Here are 9 crystals of space group P-31m that contain nitrogen with their volume per atom, lattice parameter c and formation energy. The values were calculated with r2SCAN, using the unnamed plane-wave code. The mean atomic mass column did not need any calculation, since it comes straight from the chemical formula.

```
crystal  volume per atom (Å³)  c (Å)  formation energy (eV/atom)  mean atomic mass (u)
Ti6NO2                 12.109   4.77                       -1.80                    37
Ti2N                   12.175   4.75                       -1.40                    37
Nb2N                   13.466   4.98                       -1.06                    67
TiW5N6                  9.952   5.72                       -0.53                    88
ZrW5N6                 10.360   5.81                       -0.47                    91
Mn2N                    9.954   4.37                       -0.35                    41
Mo2N                   12.189   4.80                       -0.32                    69
Cr2N                    9.468   4.38                       -0.25                    39
W2N                    12.256   4.80                       -0.05                   127
```

On the whole, the lattice parameter c goes up with the mean atomic mass: where the mean atomic mass is higher, the lattice parameter c is mostly larger too. Compare Mn2N with Ti6NO2: the mean atomic mass is 41 u for Mn2N and 37 u for Ti6NO2, so Mn2N has the higher mean atomic mass. Even so, its lattice parameter c of 4.37 Å is smaller than the 4.77 Å of Ti6NO2. Likewise, W2N has a higher mean atomic mass than TiW5N6 (127 u and 88 u), but the lattice parameter c of W2N is smaller than that of TiW5N6, with 4.80 Å against 5.72 Å. Averaged over the 3 crystals that contain tungsten, the lattice parameter c is 5.44 Å. For the remaining crystals the mean is 4.67 Å. The lattice parameter c is largest for ZrW5N6 (5.81 Å) and smallest for Mn2N (4.37 Å).